The following table gives calculated values of band gap and effective hole mass for 6 crystals that contain potassium. All calculations used r2SCAN+D3(BJ) and were run in GPAW 26.7.0. The geometries used here come from an earlier relaxation with PBEsol.

```
crystal	structure	band gap (eV)	hole mass (mₑ)
KCl	rock salt	6.0	1.7
K4BrCl3	Pm-3m	5.6	1.6
K2BrCl	P4/mmm	5.4	1.5
K4Br3Cl	Pm-3m	5.3	1.4
KBr	rock salt	5.1	1.4
KAg2PS4	I-42m	1.7	0.6
```

Crystals with a larger band gap tend to have a larger effective hole mass as well. The band gap ranges from 1.7 eV for KAg2PS4 to 6.0 eV for KCl.